This table gives elastic constant C12, formation energy and elastic constant C13 for 11 crystals of space group I4/mcm. The values are not measured. They were calculated with PET-OMAD-S, using UPET.

| crystal | C12 (GPa) | formation energy (eV/atom) | C13 (GPa) |
|---|---|---|---|
| SrB2C2 | 178.81 | −0.3113 | 29 |
| Hf2Rh | 135.23 | −0.5744 | 93 |
| Nb5Sn3 | 119.21 | −0.1288 | 90 |
| HfV4Si3 | 94.12 | −0.4911 | 86 |
| Ta2Be | 93.53 | −0.1530 | 135 |
| Ti5AlSb2 | 86.95 | −0.5504 | 59 |
| Al2Cu | 76.48 | −0.1705 | 76 |
| Sr5Ge3H | 17.81 | −0.5948 | 22 |
| Ba5Ge3H | 15.77 | −0.5272 | 19 |
| KInTe2 | 10.89 | −0.6772 | 8 |
| KInSe2 | 10.35 | −0.8850 | 9 |

Nb5Sn3 has the highest formation energy, −0.1288 eV/atom. KInSe2 has the lowest, −0.8850 eV/atom. The table shows a tendency for the formation energy to increase with the elastic constant C13. Some crystals do not fit this tendency. The tendency does not hold for Hf2Rh and SrB2C2. For Hf2Rh, the elastic constant C13 is 93 GPa and the formation energy is −0.5744 eV/atom. For SrB2C2, they are 29 GPa and −0.3113 eV/atom. So Hf2Rh has the higher elastic constant C13 but the lower formation energy.